In a series of unnamed-code calculations with PBEsol, the change in volume per atom and maximum atomic spin moment were determined for 14 scandium-doped crystals, and the table summarizes the outcome.

| crystal | crystal structure | defect | change in volume (%) | max. spin moment of an atom (μB) |
|---|---|---|---|---|
| Ba2NbFeO6 | P4/mmm | Sc-doped, cell of 30 atoms | -0.37 | 3.3 |
| LiLa2FeO6 | R-3 | Sc-doped, cell of 40 atoms | -0.10 | 2.2 |
| ZrTiF6 | Fm-3m | Sc-doped, cell of 32 atoms | -1.77 | 1.1 |
| WO3 | P4/ncc | Sc-doped, cell of 32 atoms | 4.87 | 0.7 |
| Mg2VO4 | spinel | Sc-doped, cell of 28 atoms | 2.31 | 0.7 |
| Nb2O5 | C2/c | Sc-doped, cell of 28 atoms | 2.08 | 0.6 |
| SrO2 | Cmcm | Sc-doped, cell of 48 atoms | -4.46 | 0.6 |
| SrHfO3 | I4/mcm | Sc-doped, cell of 30 atoms | -1.95 | 0.5 |
| CaAl2O4 | P2_1/m | Sc-doped, cell of 28 atoms | -1.29 | 0.5 |
| LiTaO3 | R3c | Sc-doped, cell of 70 atoms | 0.70 | 0.4 |
| CaMoO4 | I4_1/a | Sc-doped, cell of 48 atoms | -2.74 | 0.2 |
| MgO2 | Pa-3 | Sc-doped, cell of 48 atoms | 1.25 | 0.1 |
| Sr3V2O8 | R-3m | Sc-doped, cell of 52 atoms | -1.24 | 0.1 |
| ZrHfO4 | I-4m2 | Sc-doped, cell of 30 atoms | -0.01 | 0.1 |

At the upper end of the change in volume per atom values stands Sc-doped WO3 with 4.87 %, and at the lower end stands Sc-doped SrO2 with -4.46 %. Sorting the crystals by change in volume per atom does not bring their maximum atomic spin moment into any recognizable order. If only the 3 crystals that contain strontium are considered, the average change in volume per atom is -2.55 %, whereas the other crystals give an average of 0.45 %.